Results for crystals that contain tellurium: net spin moment per atom and mean nearest-neighbour distance

For each of 7 crystals that contain tellurium, the workflow calculated the net spin moment per atom and mean nearest-neighbour distance with r2SCAN, using VASP. The results are collected in the following table.

| crystal | structure | net moment per atom (μB) | mean nearest-neighbour distance (Å) |
|---|---|---|---|
| Sm2TeO2 | I4/mmm | 2.013 | 2.55 |
| Mn3ZnTe4 | P-43m | 1.875 | 2.70 |
| MgMn3Te4 | P-43m | 1.875 | 2.77 |
| Mn2PbTe2Se | Imm2 | 1.667 | 2.73 |
| Cs2MnTe2 | Ibam | 1.000 | 3.22 |
| TiTe2 | Pa-3 | 0.665 | 2.88 |
| Mn2TeSe | P4/mmm | 0.000 | 2.82 |

For most pairs of crystals in the table, the one whose net spin moment per atom is larger has the smaller mean nearest-neighbour distance. One exception is Cs2MnTe2 compared with Mn2TeSe. Although the net spin moment per atom of Cs2MnTe2 is larger, at 1.000 μB against 0.000 μB, its mean nearest-neighbour distance of 3.22 Å is larger than the 2.82 Å of Mn2TeSe. The largest net spin moment per atom in this set belongs to Sm2TeO2 (2.013 μB), and the smallest net spin moment per atom belongs to Mn2TeSe (0.000 μB).